## Calculated density and volume per atom of crystals that contain hafnium

The table lists the density and volume per atom of 11 crystals that contain hafnium, calculated with r2SCAN in VASP. The mean atomic mass listed in the table follows from the formula of each crystal rather than from the computed results.

| crystal | structure | density (g/cm³) | volume per atom (Å³) | mean atomic mass (u) |
|---|---|---|---|---|
| HfN | wurtzite | 10.97 | 14.57 | 96.25 |
| Hf3Ti2MoN6 | C2/m | 10.50 | 10.70 | 67.60 |
| HfTiN2 | C2/m | 9.92 | 10.64 | 63.59 |
| HfTiCN | I-4m2 | 9.50 | 11.03 | 63.09 |
| Zr2HfNb2N5 | R3m | 8.98 | 11.40 | 61.68 |
| MgHfN2 | R-3m | 8.62 | 11.12 | 57.70 |
| Zr2HfAlN | Cmcm | 7.77 | 17.18 | 80.39 |
| HfPt2TeSe3S2 | Cm | 7.60 | 24.22 | 110.81 |
| BaHfN2 | R3m | 7.21 | 19.81 | 85.96 |
| HfTiV2Si8 | Cm | 5.43 | 14.08 | 46.08 |
| Sr2ZrHfP4 | P2/m | 5.16 | 22.90 | 71.11 |

- Crystals with a larger volume per atom tend to have a lower density.
- Against this tendency, the density of HfN (10.97 g/cm³) is higher than that of HfTiCN (9.50 g/cm³), even though the volume per atom of HfN (14.57 Å³) is larger than that of HfTiCN (11.03 Å³).
- Density is set by mean atomic mass over volume per atom, and the heavier atoms of HfN (96.25 u against 63.09 u for HfTiCN) more than offset its larger volume per atom. As a result, HfN is the denser of the two.
- A further exception is found for Zr2HfAlN and HfTiV2Si8: the volume per atom of Zr2HfAlN is larger (17.18 Å³ against 14.08 Å³), yet its density is higher (7.77 g/cm³ against 5.43 g/cm³).
- Although Zr2HfAlN has the larger volume per atom, it is the denser of the two because its atoms are heavier on average: 80.39 u against 46.08 u for HfTiV2Si8.
- The volume per atom ranges from 10.64 Å³ for HfTiN2 to 24.22 Å³ for HfPt2TeSe3S2.
- A mean volume per atom of 13.31 Å³ is obtained for the 8 crystals that contain nitrogen, compared with 20.40 Å³ for the others.

Calculations like these leave open whether all of the crystals can be made, and some of them exist only on paper.